### Results for crystals that contain carbon: formation energy, density and volume per atom

Below are formation energy, density and volume per atom for 18 crystals that contain carbon. These are calculated values, obtained with LAK in VASP 6.6.1. The mean atomic mass needs no calculation. It is fixed by the formula.

```
crystal      structure  formation energy (eV/atom)  mean atomic mass (u)  density (g/cm³)  volume per atom (Å³)
V2WC3            P-62c                       −0.10                  53.6             9.03                   9.9
TaWC              P3m1                       −0.35                 125.6            15.62                  13.3
Si2GeC            P3m1                        0.41                  35.2             3.71                  15.8
TaSiC2           P-4m2                        0.17                  58.3             7.71                  12.5
ZrTa2SiC4         P3m1                       −0.10                  66.2             7.88                  13.9
HfTi2SiC4         P3m1                       −0.29                  43.8             5.45                  13.4
ZrTaCN             R3m                       −1.18                  74.5            10.36                  11.9
GeSnC2           P-4m2                        0.62                  53.8             6.20                  14.4
TaC        zinc blende                       −0.25                  96.5            11.23                  14.3
KCSN              Pbcm                       −0.64                  24.3             1.98                  20.4
GeSnC4            P3m1                        1.18                  39.9             5.61                  11.8
MoC          NiAs type                        0.06                  54.0             8.36                  10.7
B4C               R-3m                       −0.08                  11.1             2.46                   7.5
TiWC2             Pmm2                       −0.07                  63.9             9.77                  10.9
Ta3CN2             R32                       −0.93                  97.1            14.30                  11.3
ZrTa2C3          P-3m1                       −0.81                  81.5            11.35                  11.9
ZrNbCN             R3m                       −1.13                  52.5             7.17                  12.2
Y6Al2C           Fm-3m                       −0.38                  66.6             4.25                  26.0
```

For TaWC the density is 15.62 g/cm³, the highest value here. For KCSN it is 1.98 g/cm³, the lowest value. Crystals with a higher density mostly have a higher mean atomic mass as well. V2WC3 and Y6Al2C go against this tendency. V2WC3 has the higher density of the two (9.03 g/cm³ against 4.25 g/cm³). Yet its mean atomic mass is lower: 53.6 u against 66.6 u. Y6Al2C has the heavier atoms, yet it is less dense than V2WC3. Its atoms take up more room: 26.0 Å³ per atom against 9.9 Å³. Density is the mean atomic mass divided by the volume per atom, so the larger volume outweighs the heavier atoms. Mean density: 11.21 g/cm³ for the 7 crystals that contain tantalum, 5.82 g/cm³ for the rest.